# Survey of films that contain oxygen with respect to density of states near the Fermi level, band gap and surface energy

The table below lists the density of states near the Fermi level, band gap and surface energy of 8 films that contain oxygen, calculated with PBE in Quantum ESPRESSO.

```
crystal,crystal structure,film,DOS within 0.2 eV of the Fermi level (states/eV per atom),band gap (eV),surface energy (J/m²)
LiTiO2(110),P4/mmm,8.4 Å,0.3,0.0,0.707
RhIrO4(100),Cmmm,12.8 Å,0.7,0.0,1.573
Ti4O5(100),I4/m,9.9 Å,0.4,0.0,1.201
PtIrO4(100),P-42_1m,4.6 Å,0.8,0.0,1.363
PtOsO4(010),Cmmm,6.4 Å,0.5,0.0,0.581
Ag3O4(010),P2_1/c,13.9 Å,0.6,0.0,0.903
CoPtSeO(11-20),R3m,4.7 Å,0.9,0.0,0.653
TaNb3O8(010),Cmmm,10.5 Å,0.5,0.0,0.904
```

The surface energy ranges from 0.581 J/m² for PtOsO4(010) to 1.573 J/m² for RhIrO4(100). The density of states near the Fermi level and the surface energy do not appear to be related in any systematic way here.